Formation energy and effective electron mass for a set of crystals that contain hydrogen

The table below lists the formation energy and effective electron mass of 12 crystals that contain hydrogen, as calculated with rVV10 in the unnamed plane-wave code.

```
crystal         structure  formation energy (eV/atom)  electron mass (mₑ)
SiH9C3Cl           P2_1/m                     −0.3818               0.532
H3CCl              P2_1/c                     −0.3277               2.081
HgH4C3Br2N            P-1                     −0.2778               1.144
H3CBr              P2_1/c                     −0.2684               1.395
PdH12C12N2Cl4         P-1                     −0.2638               1.021
H16C11O2              P-1                     −0.2117               1.032
SnH9C3I            P2_1/m                     −0.2071               0.755
H2C4NO             P2_1/c                     −0.1951               2.751
H8SeC13              P2/c                     −0.0248               2.022
TeH5C5N3              P-1                      0.0487               1.289
H8Se3C16       P2_12_12_1                      0.0696               3.173
ZnPb2H6            P2_1/c                      0.3289               0.343
```

The highest formation energy in the table is found for ZnPb2H6 (0.3289 eV/atom), the lowest for SiH9C3Cl (−0.3818 eV/atom). The effective electron mass and the formation energy do not appear to be related in any clear way here.

Calculations of this kind do not show whether all of these crystals can be made, and some of them exist only on paper.